Net spin moment per atom, surface energy and work function for a set of films with (0001) faces

This table holds 7 films with (0001) faces. Each row gives the net spin moment per atom, surface energy and work function, calculated with PBEsol in GPAW 26.7.0.

```
crystal,crystal structure,film,net moment per atom (μB),surface energy (J/m²),work function (eV)
TiOF(0001),R-3m,17.3 Å,0.333,0.238,4.0
CrSi2(0001),P6_222,4.2 Å,0.537,2.154,4.6
TiCoO3(0001),R-3,13.8 Å,0.600,0.940,4.8
Ni(0001),hcp,6.0 Å,0.647,2.220,5.3
Co3Si(0001),P6_3/mmc,5.9 Å,0.886,2.519,5.1
FeCo2(0001),P-3m1,18.2 Å,1.894,2.618,5.2
Fe3Ni2(0001),R-3m,12.1 Å,1.909,2.604,3.9
```

The surface energy and the net spin moment per atom tend to rise together. A higher surface energy usually goes with a larger net spin moment per atom. TiCoO3(0001) has a surface energy of 0.940 J/m² and a net spin moment per atom of 0.600 μB. CrSi2(0001) has a higher surface energy, 2.154 J/m². Its net spin moment per atom, 0.537 μB, is nonetheless smaller. This pair goes against the trend.